## The Young's modulus, minimum optical phonon frequency, longitudinal speed of sound and transverse speed of sound of crystals that contain hafnium

Listed below are 6 crystals that contain hafnium together with their Young's modulus, minimum optical phonon frequency, longitudinal speed of sound and transverse speed of sound, as calculated in SIESTA at the WC level.

```
crystal	Young's modulus (GPa)	min. optical phonon at Γ (cm⁻¹)	longitudinal speed of sound (km/s)	transverse speed of sound (km/s)
HfRuTe (half-Heusler)	161.4	160	4.603	2.35
HfGeO4 (I-4m2)	146.3	138	5.959	2.78
HfCdN2 (I4_1/amd)	238.1	-53	5.458	2.96
HfWO5 (Pmma)	225.1	-160	6.201	3.19
HfO2 (P4_2/mnm)	277.1	95	6.303	3.37
BaSrHf2O6 (Fm-3m)	274.8	-120	6.361	3.72
```

There is a tendency, rather than a strict rule, for a higher minimum optical phonon frequency to accompany a lower transverse speed of sound. One case running against this is HfO2, whose minimum optical phonon frequency (95 cm⁻¹) exceeds that of HfCdN2 (-53 cm⁻¹) while its transverse speed of sound (3.37 km/s) is higher than that of HfCdN2 (2.96 km/s). The minimum optical phonon frequency ranges from -160 cm⁻¹ for HfWO5 up to 160 cm⁻¹ for HfRuTe. Imaginary frequencies are written as negative numbers in this table. Such a frequency indicates that the structure, as set up here, is not stable.